Calculations with PBE in VASP 6.6.1 provided the band gap, surface energy and density of states near the Fermi level of 11 films that contain selenium, which are presented in the following table.

```
crystal         crystal structure    film  band gap (eV)  surface energy (J/m²)  DOS within 0.2 eV of the Fermi level (states/eV per atom)
Ta2SeC(11-20)               P-6m2   7.9 Å          0.000                   1.56                                                       0.45
MnFeSe2(11-20)              P-3m1   5.7 Å          0.000                   0.62                                                       0.87
PdSe2(111)                   Pa-3   3.6 Å          0.000                   0.58                                                       0.99
MnCrSe2(10-10)              P-3m1   6.6 Å          0.000                   0.48                                                       0.59
CrSe(10-10)             NiAs type   6.5 Å          0.000                   0.43                                                       0.38
ZnCuSe2(11-20)                R3m   7.9 Å          0.000                   0.35                                                       0.60
PdTeSe(010)                  C2/m   4.0 Å          0.000                   0.35                                                       0.63
CoAuSe4(010)               P2_1/c   9.0 Å          0.000                   0.30                                                       0.64
AlGeAsSe(110)              P4/mmm   8.2 Å          0.000                   0.27                                                       0.28
AgSe(110)             zinc blende   4.2 Å          0.000                   0.23                                                       1.14
FeSe(10-10)              wurtzite  10.1 Å          0.000                  -0.42                                                       0.69
```

The surface energy ranges from -0.42 J/m² for FeSe(10-10) to 1.56 J/m² for Ta2SeC(11-20). The data do not indicate a systematic dependence of the density of states near the Fermi level on the surface energy.